## Table of maximum atomic spin moment and maximum gap near the Fermi level for point defects in crystals that contain sulfur

We calculated the maximum atomic spin moment and maximum gap near the Fermi level of 8 point defects in crystals that contain sulfur with r2SCAN+D3(BJ)-ATM in the unnamed plane-wave code. The results are collected in the table below.

| crystal | crystal structure | defect | max. spin moment of an atom (μB) | max. gap near the Fermi level (eV) |
|---|---|---|---|---|
| CsCSN | Pnma | 25% Sb | 0.10 | 2.329 |
| Al4Se3S | P3m1 | Zn-doped, cell of 32 atoms | 0.08 | 1.171 |
| ZnS | zinc blende | Pd-doped, cell of 32 atoms | 0.87 | 1.784 |
| Cu2AgPS4 | Pmn2_1 | Br-doped, cell of 32 atoms | 0.19 | 0.827 |
| YS2 | C2/m | Zr-doped, cell of 24 atoms | 0.46 | 1.654 |
| CuInS2 | I-42d | Ta-doped, cell of 32 atoms | 0.97 | 0.407 |
| VCu3S4 | P-43m | Mo-doped, cell of 32 atoms | 0.44 | 1.022 |
| CdCu2GeS4 | Pmn2_1 | Br-doped, cell of 32 atoms | 0.21 | 0.237 |

In this table, the maximum gap near the Fermi level and the maximum atomic spin moment show no clear relation. Of all crystals in the table, CsCSN with 25% Sb has the largest maximum gap near the Fermi level and Br-doped CdCu2GeS4 the smallest.